Minimum optical phonon frequency, volume per atom and maximum zone-centre phonon frequency without LO shift computed for crystals that contain indium

This table contains calculated values of minimum optical phonon frequency, volume per atom and maximum zone-centre phonon frequency without LO shift for 6 crystals that contain indium. The calculations used PBE+D3(BJ)-ATM and were carried out in the unnamed code. Mean atomic mass is listed for reference. It is determined by the formula and not by the calculations.

| crystal | mean atomic mass (u) | min. optical phonon at Γ (cm⁻¹) | volume per atom (Å³) | max. phonon at Γ, no LO shift (cm⁻¹) |
|---|---|---|---|---|
| In2SeS (P-3m1) | 85.2 | 18.59 | 28.056 | 271.32 |
| AlGaIn2Se6 (P-6m2) | 80.0 | -118.26 | 24.581 | 349.91 |
| AlGaIn2S6 (P-6m2) | 51.9 | -117.75 | 20.846 | 440.01 |
| Y2InN3 (P-3m1) | 55.8 | 94.87 | 13.865 | 560.28 |
| ScInN2 (P4/mmm) | 46.9 | 150.22 | 12.047 | 509.02 |
| AlGaIn2O6 (P-6m2) | 42.2 | 86.49 | 11.436 | 709.84 |

A larger volume per atom is mostly accompanied by a lower maximum zone-centre phonon frequency without LO shift. Y2InN3 and ScInN2 deviate from this tendency. Y2InN3 has the larger volume per atom of the two (13.865 Å³ against 12.047 Å³), yet its maximum zone-centre phonon frequency without LO shift is higher than that of ScInN2 (560.28 cm⁻¹ against 509.02 cm⁻¹). Going down the group in the series AlGaIn2O6 11.436 Å³, AlGaIn2S6 20.846 Å³, AlGaIn2Se6 24.581 Å³, the volume per atom increases monotonically. The table gives the computed phonon frequencies. Imaginary frequencies appear with a negative sign and show that the structure, in this form, is not stable.